For 7 crystals that contain osmium, the table gives the effective electron mass and band gap. These are calculated values, obtained with r2SCAN in VASP.

```
crystal    structure  electron mass (mₑ)  band gap (eV)
In6FeOs       Pmn2_1               0.784          0.451
In12FeOs3       Amm2               0.856          0.464
OsSb2           Pnnm               0.668          0.489
Al3GaOs2          C2               0.547          0.571
In3Os       P4_2/mnm               0.585          0.608
Ba2GaOsO6      Fm-3m               1.197          0.760
OsP2            Pnnm               0.802          0.909
```

In this table the band gap and the effective electron mass show no clear relation to each other. The largest band gap in the table belongs to OsP2, at 0.909 eV. At the other end, In6FeOs has the smallest band gap, at 0.451 eV.